# Table of density of states near the Fermi level and maximum atomic spin moment: films that contain boron

This table holds density of states near the Fermi level and maximum atomic spin moment of 12 films that contain boron. Each value is an r2SCAN result from VASP. All crystals were relaxed with PBEsol first.

```
crystal,crystal structure,film,DOS within 0.2 eV of the Fermi level (states/eV per atom),max. spin moment of an atom (μB)
FeB4(001),Pnnm,9.0 Å,0.168,1.220
CrB2(11-20),P6/mmm,4.4 Å,0.326,1.206
Fe2MoB4(001),Immm,12.5 Å,0.358,2.112
Cr3W2B10(11-20),–,"7 Å, W at the surface",0.363,1.877
Fe3NiB4(001),–,"8 Å, Ni at the surface",0.390,2.152
FeNiB2(010),P2_1/m,9.0 Å,0.473,2.168
Fe4B3(001),C2/c,11.1 Å,0.487,2.697
AlFe2B2(100),Cmmm,4.3 Å,0.493,2.095
FeB(001),Pnma,9.9 Å,0.510,2.506
MnB(001),Pnma,6.1 Å,0.585,3.259
Mn2B(100),I4/mcm,7.5 Å,0.641,3.441
FeNiB(110),Fmmm,7.1 Å,0.648,3.015
```

Sorting by density of states near the Fermi level brings out a trend. A higher density of states near the Fermi level generally means a larger maximum atomic spin moment. AlFe2B2(100) and Fe3NiB4(001) go against this. AlFe2B2(100) has the higher density of states near the Fermi level (0.493 states/eV per atom against 0.390 states/eV per atom), yet its maximum atomic spin moment is smaller: 2.095 μB against 2.152 μB. Mn2B(100) has the largest maximum atomic spin moment in the table, 3.441 μB. CrB2(11-20) has the smallest, 1.206 μB.